### Densities of states near the Fermi level of crystals of space group I4/mmm that contain carbon

What follows is a table of densities of states near the Fermi level for 7 crystals of space group I4/mmm that contain carbon, computed with PBE in SIESTA. All calculations start from structures already relaxed with PBEsol. Keep in mind that the mean atomic mass is simply worked out from the formula.

```
crystal   DOS within 0.2 eV of the Fermi level (states/eV per atom)  mean atomic mass (u)
Hf4Sb4C                                                        0.85                   135
HfTa2C3                                                        0.28                    96
Ta2NbC3                                                        0.28                    82
TiTa2C3                                                        0.31                    74
TaNb2C3                                                        0.30                    67
LaC2                                                           0.33                    54
HfTi2CN2                                                       0.36                    52
```

No clear trend links density of states near the Fermi level to mean atomic mass in this set. Splitting the table, the 4 crystals that contain tantalum average 0.29 states/eV per atom in density of states near the Fermi level, and the others 0.51 states/eV per atom.